Minimum direct gap, volume per atom and formation energy of crystals of three elements

Using VASP with PBEsol, we obtained the minimum direct gap, volume per atom and formation energy of 12 crystals of three elements, listed in the table below.

\begin{tabular}{lrrr}
\hline
crystal & minimum direct gap (eV) & volume per atom (Å³) & formation energy (eV/atom) \\
\hline
ZrIrAs (half-Heusler) & 0.5 & 18.832 & -0.932 \\
PbPTe3 (P2\_1/c) & 0.6 & 30.299 & -0.080 \\
B3SbAs2 (I-4m2) & 0.8 & 15.011 & 0.159 \\
BaLiAs (P6\_3/mmc) & 0.8 & 26.347 & -1.004 \\
CaSnN2 (R-3m) & 1.0 & 18.802 & 0.021 \\
Zn4Se3S (R3m) & 1.3 & 21.600 & -0.694 \\
GaInO3 (R-3c) & 1.4 & 10.783 & -1.712 \\
In4PbI6 (Pbam) & 1.6 & 36.565 & -0.639 \\
Li8SnO6 (P6\_3cm) & 2.3 & 9.940 & -1.883 \\
GaAl3N4 (P3m1) & 3.3 & 10.690 & -1.292 \\
RbCdCl3 (P6\_3mc) & 3.5 & 28.283 & -1.485 \\
RbCdF3 (cubic perovskite) & 4.6 & 17.294 & -2.432 \\
\hline
\end{tabular}

The formation energy and the minimum direct gap tend to move in opposite directions. Where the formation energy is higher, the minimum direct gap is mostly smaller. CaSnN2 and ZrIrAs go against this tendency. CaSnN2 has the higher formation energy (0.021 eV/atom against -0.932 eV/atom), yet its minimum direct gap, 1.0 eV, is larger than that of ZrIrAs, 0.5 eV. At the top of the formation energy range stands B3SbAs2 with 0.159 eV/atom. At the bottom stands RbCdF3 with -2.432 eV/atom.